# The band gap and density of crystals of space group Pmc2_1 from calculation

Below are the band gap and density of 10 crystals of space group Pmc2_1, all calculated with rev-vdW-DF2 using VASP 6.6.1.

```
crystal,band gap (eV),density (g/cm³)
Bi2SeSCl2,1.73,6.103
WMoO6,1.36,6.128
Ge2TeS,0.72,5.129
Mo2Te3S,0.61,7.076
Ge4Te3Se,0.50,5.899
Pb2TeSe,0.42,7.973
GeSnTeS,0.22,5.373
WMoP2I2,0.00,7.442
GeSnTe2,0.00,6.183
CoNiSi2,0.00,6.083
```

Across the table, the band gap and the density vary without a clear pattern between them.